# Crystals of three elements and their calculated elastic constant C13, formation energy and shear modulus

For 12 crystals of three elements, the table reports elastic constant C13, formation energy and shear modulus as obtained from calculations with MACE-MPA-0. These calculations were carried out in MACE. Mean atomic masses are fixed by the composition. They do not depend on the calculations.

```
crystal    structure  C13 (GPa)  mean atomic mass (u)  formation energy (eV/atom)  shear modulus (GPa)
BaSrH4        P4/mmm       17.5                  38.2                      -0.553                 23.4
CaTeO4        P6_222       29.2                  38.6                      -1.829                 17.2
SrNb3O6          R3m       83.9                  46.2                      -2.260                 30.8
LiTaO3           R3c       73.4                  47.2                      -2.878                 83.4
Co4IrSi10     I4/mmm      163.4                  47.3                      -0.488                 57.2
Zr2CrN      P6_3/mmc       20.0                  62.1                      -0.591                 45.5
TiCu9Pt2      P4/mmm      132.2                  84.2                      -0.093                 47.6
LaCeBr6          P-6       24.1                  94.8                      -2.117                 14.0
ZnHg3S4       P6_3mc       33.8                  99.4                      -0.294                 17.2
Hf2ZnPd       P4/mmm       98.5                 132.2                      -0.411                 42.2
MnPdPt2         P4mm      169.5                 137.9                      -0.210                 63.5
Ta3Ru5W2      P4/mmm      184.8                 141.6                      -0.127                 77.9
```

The shear modulus ranges from 14.0 GPa for LaCeBr6 to 83.4 GPa for LiTaO3. In most cases, a higher elastic constant C13 goes with a higher shear modulus.

A counterexample is found in Co4IrSi10 and LiTaO3. With 163.4 GPa against 73.4 GPa, Co4IrSi10 has the higher elastic constant C13. With 57.2 GPa against 83.4 GPa, its shear modulus is still lower than that of LiTaO3. The comparison of ZnHg3S4 with Zr2CrN gives a further counterexample. Although ZnHg3S4 has a higher elastic constant C13 than Zr2CrN (33.8 GPa against 20.0 GPa), its shear modulus is lower (17.2 GPa against 45.5 GPa).